We calculated the mean nearest-neighbour distance and shear modulus of 13 crystals that contain aluminium. The method was MACE-MPA-0. The program was MACE. The results are collected in the table below. Note the mean atomic mass in the table. It depends only on the formula and is not a calculation result.

| crystal | structure | mean atomic mass (u) | mean nearest-neighbour distance (Å) | shear modulus (GPa) |
|---|---|---|---|---|
| Al2SiGeO7 | Cm | 24 | 1.715 | 79.03 |
| YAl4GaN6 | C2 | 29 | 2.020 | 87.04 |
| Al6SiGe | P-6m2 | 33 | 2.803 | 9.63 |
| LaTiAl2O6 | P4/mmm | 34 | 1.996 | 107.30 |
| RbAlGeO4 | P6_3 | 36 | 1.954 | 33.56 |
| Al7GaNi4 | R3m | 41 | 2.453 | 48.18 |
| Ti6AlSnC2 | Fm-3m | 46 | 2.266 | 78.73 |
| Lu2ScAlO6 | R3 | 52 | 2.023 | 82.31 |
| Ba4AlGa3Si4H4 | P3m1 | 56 | 2.160 | 33.07 |
| AlGa3InSbAs4 | Cm | 77 | 2.522 | 26.82 |
| La2Al6AuPt | Cm | 83 | 2.643 | 46.13 |
| GaAlSb2 | Ima2 | 85 | 2.684 | 25.75 |
| La2AlPt4Si2Ge | P2_1/m | 121 | 2.655 | 32.77 |

Which crystal has the highest shear modulus? The answer is LaTiAl2O6, with 107.30 GPa. The lowest shear modulus is found for Al6SiGe, with 9.63 GPa. The mean nearest-neighbour distance and the shear modulus tend to move in opposite directions. Where the mean nearest-neighbour distance is larger, the shear modulus is usually lower. A few crystals may not follow this.

Be careful with this trend. For Ti6AlSnC2, the mean nearest-neighbour distance is 2.266 Å and the shear modulus is 78.73 GPa. For RbAlGeO4, the mean nearest-neighbour distance is 1.954 Å and the shear modulus is 33.56 GPa. Here the larger mean nearest-neighbour distance comes with a shear modulus that is higher. Some crystals contain oxygen. There are 4 of them. On average, their shear modulus is 75.55 GPa. For the others, the average is 43.12 GPa.